**Calculated density of states near the Fermi level and substitution energy of platinum-doped crystals**

This table collects the density of states near the Fermi level and substitution energy of 14 platinum-doped crystals. Each value was calculated in Quantum ESPRESSO with PBE.

```
crystal     crystal structure                      defect  DOS within 0.4 eV of the Fermi level (states/eV per atom)  substitution energy (eV)
Al3Pd2                  P-3m1  Pt-doped, cell of 30 atoms                                                      0.242                    -0.564
Au                        hcp  Pt-doped, cell of 36 atoms                                                      0.287                     0.117
NiRu                     R-3m  Pt-doped, cell of 32 atoms                                                      1.476                    -0.233
ZnPd                   P4/mmm  Pt-doped, cell of 32 atoms                                                      0.246                    -0.018
Ag                   P6_3/mmc  Pt-doped, cell of 36 atoms                                                      0.298                     0.082
Co2Ni3Si10               Immm  Pt-doped, cell of 30 atoms                                                      0.193                    -0.049
AlNiCu                   P3m1  Pt-doped, cell of 27 atoms                                                      0.589                    -0.764
NiRuSi4                P4/mmm  Pt-doped, cell of 24 atoms                                                      0.283                    -0.575
TaCo2             cubic Laves  Pt-doped, cell of 24 atoms                                                      1.413                    -0.244
CoSi2                fluorite  Pt-doped, cell of 24 atoms                                                      0.321                     0.054
HfIr3              Cu3Au type  Pt-doped, cell of 32 atoms                                                      0.699                    -0.443
SrCo2As2               I4/mmm  Pt-doped, cell of 25 atoms                                                      0.719                    -0.150
Ru                        hcp  Pt-doped, cell of 36 atoms                                                      0.828                    -0.038
MnPd                CsCl type  Pt-doped, cell of 32 atoms                                                      0.550                    -0.075
```

The values in the table reveal no clear connection between substitution energy and density of states near the Fermi level.

Only neutral defects are considered, and their energies assume atoms exchanged with the pure elements.